# Worked example: the formation energies of crystals of space group R3

Here we look at 10 crystals of space group R3. Their formation energies, as listed below, are results of calculations with r2SCAN, performed in the unnamed code. The column of mean atomic masses requires no calculation of this kind, since it is determined by the formula alone.

```
crystal,mean atomic mass (u),formation energy (eV/atom)
LiNbSbHO6,31.86,-1.8842
Mg2TiGeSe6,64.29,-0.9299
Pd4TeSe7,92.17,-0.2821
Sc5Ga3O12,31.30,-3.1429
TaWMoP3,92.28,-0.7032
Ti2AlCuO6,28.23,-2.8187
MgZnSiGeO6,28.64,-2.3554
Cd2SiGeO6,42.15,-1.9184
LiTa2AgO6,57.27,-2.5616
Ti2MnFeO6,30.25,-2.6595
```

The table suggests a connection between formation energy and mean atomic mass. Crystals with a higher formation energy usually show a higher mean atomic mass as well. Not every crystal fits this picture. For LiNbSbHO6 the formation energy is -1.8842 eV/atom, which is higher than the -2.5616 eV/atom of LiTa2AgO6, but for LiTa2AgO6 the mean atomic mass is 57.27 u, and that of LiNbSbHO6, 31.86 u, is lower. The same kind of deviation appears for MgZnSiGeO6 and Sc5Ga3O12. The formation energy is higher for MgZnSiGeO6 (-2.3554 eV/atom) than for Sc5Ga3O12 (-3.1429 eV/atom), and yet MgZnSiGeO6 has the lower mean atomic mass, 28.64 u compared with 31.30 u. The formation energy ranges from -3.1429 eV/atom for Sc5Ga3O12 to -0.2821 eV/atom for Pd4TeSe7. Whether all of these crystals can be made is a question that calculations of this kind do not answer. Some of them exist only on paper.